PBEsol calculations in Quantum ESPRESSO 7.5 give the distance to the site's neighbours, substitution energy and change in volume per atom shown below for 12 hafnium-doped crystals that contain oxygen.

```
crystal    crystal structure                      defect  mean distance to neighbours (Å)  substitution energy (eV)  change in volume (%)
LiTaO3                   R3c  Hf-doped, cell of 40 atoms                             2.13                      1.23                   2.9
TiO2                I4_1/amd  Hf-doped, cell of 30 atoms                             2.05                     −1.16                   2.3
K2NbSbO6              P4/mmm  Hf-doped, cell of 40 atoms                             2.06                     −0.16                   1.5
VMnCuO4                 Cmcm  Hf-doped, cell of 28 atoms                             1.96                     −1.56                   1.4
TaAlO4                  Cmmm  Hf-doped, cell of 24 atoms                             2.06                      0.40                   1.3
PbTiO3                  P4mm  Hf-doped, cell of 30 atoms                             2.04                     −1.03                   1.2
La2TiZnO6                R-3  Hf-doped, cell of 30 atoms                             2.07                      1.89                   0.2
La2Zr2O7               Fd-3m  Hf-doped, cell of 44 atoms                             2.08                     −0.42                  −0.1
ZrO2                  rutile  Hf-doped, cell of 24 atoms                             2.09                     −0.41                  −0.2
LaAlO3                  R-3c  Hf-doped, cell of 40 atoms                             2.61                      3.95                  −0.7
Y2AlGaO6                  R3  Hf-doped, cell of 40 atoms                             2.17                      1.90                  −1.2
YNbO4                   P2_1  Hf-doped, cell of 24 atoms                             2.16                      0.44                  −2.1
```

Of all entries, Hf-doped LaAlO3 has the largest distance to the site's neighbours, at 2.61 Å, and Hf-doped VMnCuO4 the smallest, at 1.96 Å. Where the distance to the site's neighbours is larger, the substitution energy is usually higher too.

This does not hold for Hf-doped La2Zr2O7 and Hf-doped TaAlO4. Although Hf-doped La2Zr2O7 has the larger distance to the site's neighbours (2.08 Å against 2.06 Å), its substitution energy of −0.42 eV is lower than the 0.40 eV of Hf-doped TaAlO4. The 3 crystals that contain aluminium have a mean distance to the site's neighbours of 2.28 Å, the others one of 2.07 Å. Neutral defects only. Atoms are exchanged with the pure elements.